## Results for crystals that contain silicon: longitudinal speed of sound, shear modulus, Poisson's ratio and volume per atom

Listed are 6 crystals that contain silicon with their longitudinal speed of sound, shear modulus, Poisson's ratio and volume per atom, as calculated in Quantum ESPRESSO with PBEsol.

```
crystal,structure,longitudinal speed of sound (km/s),shear modulus (GPa),Poisson's ratio,volume per atom (Å³)
CaScSiH,P-6m2,6.08,26.4,0.306,18.5
ZrPtSi,half-Heusler,5.27,67.9,0.323,18.6
CaAlSiH,P3m1,6.83,41.2,0.207,16.7
Ba3Al3SiGe2H3,R3,4.84,40.3,0.191,20.6
Hf2SiGeS2,P-4m2,5.58,96.2,0.224,16.5
TiPdSi,Pnma,6.66,95.0,0.279,14.5
```

The largest volume per atom was found for Ba3Al3SiGe2H3, at 20.6 Å³. The smallest volume per atom was that of TiPdSi, at 14.5 Å³. A tendency showed between longitudinal speed of sound and volume per atom: as one rose, the other mostly fell. CaScSiH and Hf2SiGeS2 did not fit the tendency. CaScSiH had the higher longitudinal speed of sound, 6.08 km/s against 5.58 km/s, and still the larger volume per atom, 18.5 Å³ against 16.5 Å³. The 3 crystals that contain hydrogen had a mean volume per atom of 18.6 Å³, the others one of 16.5 Å³.